GPAW calculations with TASK give the minimum direct gaps of the 7 crystals that contain aluminium listed here. The calculations use structures previously relaxed with r2SCAN. Unlike the other columns, the mean atomic mass is fixed by the formula alone.

| crystal | structure | minimum direct gap (eV) | mean atomic mass (u) |
|---|---|---|---|
| SrAl2Bi2 | P6_3/mmc | 0.5 | 111.9 |
| AlIn2AsP2 | P3m1 | 1.8 | 65.6 |
| GaAlAs2 | P3m1 | 1.8 | 61.6 |
| Al2GaAs3 | P3m1 | 2.2 | 58.1 |
| Al3InP4 | I-42m | 2.6 | 40.0 |
| AlAsS4 | I-4 | 2.6 | 38.4 |
| AlGa2N3 | Immm | 2.8 | 34.7 |

Mean atomic mass and minimum direct gap tend to move in opposite directions across the table. The minimum direct gap ranges from 0.5 eV for SrAl2Bi2 to 2.8 eV for AlGa2N3.